# Crystals that contain titanium compared by volume per atom, Fermi velocity and density of states near the Fermi level

Using CP2K with LDA, we calculated the volume per atom, Fermi velocity and density of states near the Fermi level of 9 crystals that contain titanium. Here are the numbers. The mean atomic mass in the table comes straight from the formula, not from the calculations.

```
crystal  structure  volume per atom (Å³)  mean atomic mass (u)  mean Fermi velocity (×10⁵ m/s)  DOS within 0.2 eV of the Fermi level (states/eV per atom)
TiGa        P4/nmm                15.530                  58.8                           2.760                                                       0.88
TiNi2Sn    Heusler                13.291                  71.0                           3.118                                                       0.64
TiInCu2    Heusler                14.262                  72.4                           4.547                                                       0.47
TiAl3         Cmmm                15.333                  32.2                           4.591                                                       0.52
TiMo          Cmmm                15.013                  71.9                           4.914                                                       1.06
TiAlCu2    Heusler                12.824                  50.5                           5.023                                                       0.41
ZrTiC2        R-3m                11.049                  40.8                           5.506                                                       0.15
TiSnC2        R-3m                11.201                  47.6                           5.622                                                       0.20
ZrTiN2        R-3m                10.321                  41.8                           6.997                                                       0.37
```

On the whole, the Fermi velocity goes down as the volume per atom goes up: where the volume per atom is larger, the Fermi velocity is mostly lower. One exception is TiAl3 compared with TiNi2Sn: TiAl3 has the larger volume per atom of the two (15.333 Å³ against 13.291 Å³), yet its Fermi velocity is higher (4.591 ×10⁵ m/s against 3.118 ×10⁵ m/s). The volume per atom barely differs between TiGa (15.530 Å³) and TiAl3 (15.333 Å³), yet the Fermi velocity is 2.760 ×10⁵ m/s for the first and 4.591 ×10⁵ m/s for the second.

Volumes from LDA tend to come out a little smaller than measured ones, which makes the densities a little too high.